### Computed net spin moment per atom and density of states near the Fermi level of crystals of four elements

Recorded below are the net spin moment per atom and density of states near the Fermi level of 15 crystals of four elements. Every value was calculated with WC using SIESTA. Before these calculations, all structures were relaxed with PBEsol.

```
crystal      structure  net moment per atom (μB)  DOS within 0.2 eV of the Fermi level (states/eV per atom)
MnFeNi3Pd3        Pmmm                     1.212                                                       0.66
Mn3Co3AsP2         P-6                     1.025                                                       0.53
Mn3Ni3AsP2         P-6                     0.784                                                       0.65
SrZrFe2O6       P4/mmm                     0.458                                                       0.48
Sr2CoNiO6       P4/mmm                     0.371                                                       0.79
La2MnSiO6       P4/mmm                     0.344                                                       0.22
La2AlFeO6       P4/mmm                     0.233                                                       0.25
CoHgPb2O4       P4/mmm                     0.231                                                       0.52
ZnCoPb2S4       P4/mmm                     0.228                                                       0.58
Sr2CrWO6         Fm-3m                     0.200                                                       0.15
ZrRuPb2O6         I4mm                     0.187                                                       0.32
La2CoSiO6       P4/mmm                     0.168                                                       0.26
LaFe2RuO6           R3                     0.100                                                       0.49
Hf3Co3Si2Ge        P-6                     0.017                                                       0.67
CdCu2SnO4        P-3m1                     0.000                                                       0.56
```

Of the crystals in the table, Sr2CoNiO6 has the highest density of states near the Fermi level, at 0.79 states/eV per atom, and Sr2CrWO6 the lowest, at 0.15 states/eV per atom. The net spin moment per atom and the density of states near the Fermi level show no evident connection here. The 3 crystals that contain nickel have a mean density of states near the Fermi level of 0.70 states/eV per atom, the remainder one of 0.42 states/eV per atom.

Calculations such as these leave open whether all of the crystals can be produced. Some exist only on paper.